The table below gives the work function and mean nearest-neighbour distance of 6 single layers that contain chlorine, calculated with LDA in VASP 6.6.1.

| crystal | work function (eV) | mean nearest-neighbour distance (Å) |
|---|---|---|
| CoCl2 | 6.1 | 2.35 |
| TiClO | 5.4 | 2.11 |
| TiCrCl6 | 5.2 | 2.33 |
| FeCl2 | 5.6 | 2.39 |
| CuCl2 | 6.5 | 2.23 |
| NiClO | 6.1 | 1.99 |

Across these crystals, the mean nearest-neighbour distance and the work function vary without any clear relation to each other. The work function ranges from 5.2 eV for TiCrCl6 to 6.5 eV for CuCl2.